Using FLEUR MaX-R8.1 with LDA (VWN), the minimum direct gaps were calculated for 12 crystals that contain sulfur, and the table below presents them side by side. Before these calculations, the crystal structures had been relaxed with a different method, namely r2SCAN. While the other values are calculated, the mean atomic mass simply follows from the chemical formula of each crystal.

| crystal | structure | mean atomic mass (u) | minimum direct gap (eV) |
|---|---|---|---|
| Pb6SeS5 | C2/m | 123.54 | 0.292 |
| MgPb2Se2S | P3m1 | 104.78 | 0.574 |
| Zn2Pb2SeS3 | P3m1 | 90.04 | 1.150 |
| SnS | Cmcm | 75.38 | 0.690 |
| Zn3Cd3Se2S4 | P3m1 | 68.30 | 0.913 |
| Zn5TeSeS3 | Imm2 | 62.97 | 0.956 |
| Be3HgSe2S2 | Pmm2 | 56.21 | 1.349 |
| CuAg2PS4 | I-4 | 54.81 | 1.095 |
| AlAgS2 | I-42d | 49.74 | 1.758 |
| ZnS | zinc blende | 48.72 | 1.896 |
| Li2GaInS4 | I-42m | 40.83 | 1.838 |
| Li2S | antifluorite | 15.31 | 4.095 |

Of all the crystals in the table, Li2S has the largest minimum direct gap, at 4.095 eV, whereas Pb6SeS5 has the smallest minimum direct gap, at 0.292 eV. As a tendency, the crystals whose minimum direct gap is larger show a lower mean atomic mass, even if a few do not fit. Zn2Pb2SeS3 and Zn3Cd3Se2S4 run against this tendency. Zn2Pb2SeS3 has the larger minimum direct gap (1.150 eV against 0.913 eV), while its mean atomic mass of 90.04 u is higher than the 68.30 u of Zn3Cd3Se2S4.